Crystals of space group P4/mmm that contain oxygen: lattice parameter a, formation energy, band gap and density

Using PW91 in VASP, I worked out the lattice parameter a, formation energy, band gap and density for 10 crystals of space group P4/mmm that contain oxygen, and these calculated values make up the table below.

| crystal | a (Å) | formation energy (eV/atom) | band gap (eV) | density (g/cm³) |
|---|---|---|---|---|
| TiNbPb2O6 | 4.04 | -2.2248 | 0.0 | 8.22 |
| BaHf2SnO6 | 4.17 | -2.9971 | 3.1 | 8.13 |
| BaSrHf2O6 | 4.17 | -3.4710 | 3.6 | 7.77 |
| BaCaHf2O6 | 4.15 | -3.4153 | 3.6 | 7.33 |
| ZnFeO2 | 3.02 | -1.0721 | 0.0 | 6.24 |
| LaYSc2O6 | 4.04 | -3.3007 | 2.6 | 5.20 |
| CaCdO2 | 4.32 | -1.7553 | 0.0 | 5.12 |
| CaCuO2 | 3.88 | -1.8679 | 0.0 | 4.67 |
| Ca2ScNbO6 | 4.04 | -3.0326 | 1.4 | 3.92 |
| Mg2ScNbO6 | 3.99 | -2.4597 | 1.0 | 3.63 |

The 3 crystals that contain barium have a mean band gap of 3.4 eV, whereas the others have a mean of 0.7 eV. Broadly speaking, the formation energy falls as the band gap rises, though there are some exceptions. BaHf2SnO6 goes against this. Its band gap is larger than that of LaYSc2O6 (3.1 eV against 2.6 eV), yet its formation energy is higher (-2.9971 eV/atom against -3.3007 eV/atom).